Each of the 20 crystals that contain antimony in the table has its density and volume per atom from a calculation with MACE-MPA-0, run in MACE 0.3.16.

| crystal | density (g/cm³) | volume per atom (Å³) |
|---|---|---|
| Rb3Sb (Fm-3m) | 3.67 | 42.788 |
| B3SbP4 (P-4m2) | 3.87 | 14.900 |
| TaSbP4O10 (Pc) | 3.99 | 15.272 |
| Al3Ga4SbAs6 (I-4m2) | 4.53 | 24.385 |
| BaMg2Sb2 (I4/mmm) | 4.53 | 31.487 |
| ScMn2SbO6 (Fm-3m) | 4.77 | 12.969 |
| NaLiSb2Se4 (Pmm2) | 4.80 | 25.475 |
| AlGaIn2SbAs3 (Cm) | 4.98 | 28.071 |
| Ga4Sb3P (Amm2) | 5.10 | 27.460 |
| In3SbAsP (Imm2) | 5.17 | 30.639 |
| AlSb (Immm) | 5.32 | 23.220 |
| Sr2YSbO6 (I4/m) | 5.51 | 14.530 |
| LiSbTe2 (C2) | 5.52 | 28.877 |
| Ba2NbSbO6 (Amm2) | 6.07 | 16.025 |
| GeSb2Te4 (R-3m) | 6.44 | 30.430 |
| Tl3SbS3 (R3m) | 6.52 | 30.256 |
| ScNbGa2Sb2 (Amm2) | 7.20 | 20.022 |
| TaPb2SbO6 (P4/mmm) | 9.10 | 14.842 |
| Mn2Rh2Pb3Sb (Pm) | 9.85 | 22.309 |
| Pa3Sb4 (I-43d) | 10.38 | 26.983 |

In this table, the volume per atom and the density show no clear relation. Rule: density = mean atomic mass / volume per atom. In units of u and Å³, multiply the result by 1.6605 to obtain g/cm³. The 5 crystals that contain oxygen have a mean volume per atom of 14.728 Å³, the others one of 27.153 Å³.